## Density, Drude plasma energy and mean nearest-neighbour distance of crystals that contain tantalum

Calculations with r2SCAN, carried out in the unnamed plane-wave code, yielded the density, Drude plasma energy and mean nearest-neighbour distance of the 10 crystals that contain tantalum shown in the table.

```
crystal     structure  density (g/cm³)  Drude plasma energy (eV)  mean nearest-neighbour distance (Å)
TaW         CsCl type             18.0                      8.09                                 2.79
TaRu3      Cu3Au type             13.9                      7.97                                 2.74
TiTa3            Cmmm             13.8                      6.40                                 2.84
HfTaC2           R-3m             13.6                      6.43                                 2.26
TiTa2CN2        P-6m2             11.7                      4.43                                 2.20
TaVN             P3m1             11.4                      5.26                                 2.06
TaAlNi2       Heusler             10.3                      4.20                                 2.57
TaNb2C3         P-3m1              9.9                      7.15                                 2.23
TaWSi4           Cmmm              9.5                      4.42                                 2.65
TiTaNb2C2        P3m1              8.8                      3.39                                 2.18
```

Among the crystals listed, TaW has the highest Drude plasma energy, at 8.09 eV, and TiTaNb2C2 the lowest, at 3.39 eV. As a rule, crystals whose Drude plasma energy is higher also have a higher density. The tendency is not followed by TaNb2C3 and TiTa2CN2. Although the Drude plasma energy of TaNb2C3 is higher (7.15 eV against 4.43 eV), its density is lower than that of TiTa2CN2 (9.9 g/cm³ against 11.7 g/cm³). Nearly equal Drude plasma energy (8.09 eV for TaW, 7.97 eV for TaRu3) does not imply similar density here, as the values of 18.0 g/cm³ and 13.9 g/cm³ show.